# Defect formation energy and maximum gap near the Fermi level of point defects in crystals that contain aluminium

Listed here are 17 point defects in crystals that contain aluminium together with their defect formation energy and maximum gap near the Fermi level. The values were computed with PBEsol in the unnamed code.

```
crystal      crystal structure                                                                                       defect  defect formation energy (eV)  max. gap near the Fermi level (eV)
ScAlN2                    C2/m                                          N vacancy (next to 2 Al and 4 Sc), cell of 23 atoms                         3.773                                0.23
Al2Ga4P5N                   C2                                                   Ga vacancy (next to 4 P), cell of 35 atoms                         4.000                                0.40
Ga3AlAs4                    Cm     As-on-Ga antisite (site 2 of 3), +1% biaxial strain in the (001) plane, cell of 32 atoms                         1.944                                0.40
AlGaPN                     R3m                                                           Al-on-P antisite, cell of 28 atoms                         1.624                                0.43
Al4GaSb5                   R3m                                            Ga-on-Al antisite (site 2 of 4), cell of 40 atoms                         0.029                                0.59
Al2In3As2P3                R3m                                            Al-on-In antisite (site 1 of 3), cell of 30 atoms                        -0.656                                0.69
Al3SbAs2                  P3m1                                                          As-on-Sb antisite, cell of 54 atoms                        -0.791                                0.74
Al2GaIn3N6                  Cm                                            Al-on-In antisite (site 1 of 2), cell of 36 atoms                        -3.161                                0.81
Al2AsP                      Cm                                                   Al vacancy (site 2 of 6), cell of 47 atoms                         4.318                                0.98
AlIn3P4                  P-43m                                                          Al-on-In antisite, cell of 32 atoms                        -0.679                                1.22
AlIn2Cu3O6                C2/m                                          O vacancy (next to 1 Al and 1 Cu), cell of 35 atoms                         3.968                                1.31
AlInP2                  Pmc2_1                                                          Al-on-In antisite, cell of 32 atoms                        -0.684                                1.45
MgAlGaSe4                  I-4                                                            Mg interstitial, cell of 36 atoms                         1.223                                1.83
ScZnAlO4                   R3m  O vacancy (next to 3 Sc and 1 Zn), −3% biaxial strain in the (0001) plane, cell of 27 atoms                         5.545                                2.06
ScAl3O6                     R3                                                    O vacancy (site 1 of 2), cell of 39 atoms                         6.795                                2.57
NbAlO4                    Pbcn                                                             O interstitial, cell of 49 atoms                         2.342                                2.60
Mg2Al3GaO8                R-3m                                                          Al-on-Mg antisite, cell of 28 atoms                         2.206                                3.94
```

The values of the maximum gap near the Fermi level and of the defect formation energy appear unrelated in this table. The 3 crystals that contain scandium have a mean defect formation energy of 5.371 eV. The others have a mean of 1.120 eV.